What follows is a table of densities of states near the Fermi level for 14 crystals of three elements, computed with VASP at the optB88-vdW level. The calculations start from crystal structures that had previously been relaxed with r2SCAN. The column with the mean atomic mass is taken from the formula of each crystal rather than from the calculations.

```
crystal	mean atomic mass (u)	DOS within 0.2 eV of the Fermi level (states/eV per atom)
RuMoN (I-4m2)	70.3	0.84
TaNbSi2 (R-3m)	82.5	0.65
TaMoC2 (R3m)	75.2	0.64
Ti2SiGe (C2/m)	49.1	0.55
SrRuO3 (I4/mcm)	47.3	0.48
HfNb2N3 (P-3m1)	67.7	0.44
CuAu3Pd (P3m1)	152.2	0.34
NbSi3C4 (P3m1)	28.2	0.32
ZrHfN2 (P-6m2)	74.4	0.27
HfTa2Ge6 (C222)	108.5	0.26
Si3Sn2Pb3 (Cm)	117.9	0.25
Ta5NbC3 (Cm)	114.9	0.25
BSi2Sb (I-42d)	47.2	0.06
Si3Ge3Sn2 (Cm)	67.4	0.05
```

No clear trend connects the mean atomic mass with the density of states near the Fermi level here. Of all entries, RuMoN has the highest density of states near the Fermi level, at 0.84 states/eV per atom, while Si3Ge3Sn2 has the lowest density of states near the Fermi level, at 0.05 states/eV per atom.